**Computed net spin moment per atom and Fermi velocity for crystals of two elements**

The table below lists the net spin moment per atom and Fermi velocity of 8 crystals of two elements, all calculated with rSCAN in VASP. All calculations start from crystal structures relaxed with r2SCAN.

| crystal | net moment per atom (μB) | mean Fermi velocity (×10⁵ m/s) |
|---|---|---|
| CoCu (NiAs type) | 0.89 | 5.029 |
| CoNi (NiAs type) | 1.23 | 3.460 |
| Co2Ni (CdI2 type) | 1.42 | 3.560 |
| MnP (NiAs type) | 1.46 | 4.378 |
| MnAs (NiAs type) | 1.82 | 5.597 |
| MnSb (NiAs type) | 1.86 | 5.765 |
| MnBi (NiAs type) | 1.97 | 6.833 |
| Fe2Ni (CdI2 type) | 2.11 | 3.213 |

The net spin moment per atom does not follow the Fermi velocity in any obvious way across this set of crystals. Of all the crystals in the table, MnBi has the highest Fermi velocity at 6.833 ×10⁵ m/s, while Fe2Ni has the lowest Fermi velocity at 3.213 ×10⁵ m/s. If we split the table, the 3 crystals that contain nickel come to a mean Fermi velocity of 3.411 ×10⁵ m/s, against 5.520 ×10⁵ m/s for all others.